**Calculated band gap, mean nearest-neighbour distance and layer spacing of sheets that contain antimony**

This table gives calculated values of band gap, mean nearest-neighbour distance and layer spacing for 7 sheets that contain antimony. The calculations were done with PBE+D3(BJ) in VASP.

| crystal | form | band gap (eV) | mean nearest-neighbour distance (Å) | layer spacing (Å) |
|---|---|---|---|---|
| GaSbTeSe2 | turned 180°, Se over Sb | 0.000 | 2.76 | 9.523 |
| Sb4Te3Se2S | 3 layers | 0.000 | 2.88 | 9.701 |
| BiSbSe3 | turned 180°, Se over Sb | 0.402 | 2.86 | 9.618 |
| BiSbTe2S | parallel, Te over Sb | 0.581 | 2.96 | 10.021 |
| Sb6Te8S | 2 layers | 0.426 | 2.98 | 9.967 |
| GeSnSb4Se8 | 2 layers | 0.000 | 2.78 | 13.039 |
| InSbTe2S | 3 layers | 0.312 | 2.85 | 9.394 |

- Broadly speaking, where the band gap is larger, the mean nearest-neighbour distance is larger as well.
- Not every pair follows this. The mean nearest-neighbour distance of InSbTe2S (2.85 Å) is smaller than that of Sb4Te3Se2S (2.88 Å), even though InSbTe2S has a larger band gap, 0.312 eV against 0.000 eV.
- The 4 crystals that contain selenium have a mean band gap of 0.101 eV, while the rest have a mean of 0.440 eV.